We look at 14 crystals that contain sulfur in this table. The columns hold the formation energy, mean nearest-neighbour distance, density and minimum direct gap. Every value was calculated with Quantum ESPRESSO using rev-vdW-DF2.

```
crystal,formation energy (eV/atom),mean nearest-neighbour distance (Å),density (g/cm³),minimum direct gap (eV)
ZrHfSe3S (Cm),-1.458,2.6186,6.07,0.393
Hf4TiSnS12 (P-1),-1.444,2.5129,5.33,0.316
Hf2SnS6 (C2/m),-1.282,2.5303,5.43,1.231
HfPtS4 (P-3m1),-1.107,2.4742,6.76,1.251
Hf2PtSn2S10 (P3m1),-0.986,2.5341,5.64,1.337
ZrSn3S8 (C2/m),-0.774,2.5809,4.22,0.710
GaS (R3m),-0.731,2.3498,3.90,1.406
BePbS2 (P3m1),-0.657,2.3493,5.42,1.476
W4TeSe5S2 (P3m1),-0.560,2.5318,8.92,0.452
BS (R-3m),-0.514,1.8260,2.60,3.171
PtSnSe3S (C2/m),-0.392,2.5173,7.04,0.763
GeS (R3m),-0.374,2.5584,4.26,0.455
Bi3SbTe4S2 (Cm),-0.267,2.9557,7.02,0.257
HS (P4_12_12),-0.120,1.3735,1.78,3.368
```

The mean nearest-neighbour distance and the minimum direct gap tend to move in opposite directions in this table. A crystal with a larger mean nearest-neighbour distance will most often have a smaller minimum direct gap. A few may break the pattern. Not every pair follows the trend. For Hf2PtSn2S10 the mean nearest-neighbour distance is 2.5341 Å and the minimum direct gap is 1.337 eV. For Hf4TiSnS12 they are 2.5129 Å and 0.316 eV. So Hf2PtSn2S10 has the larger mean nearest-neighbour distance, but its minimum direct gap is larger.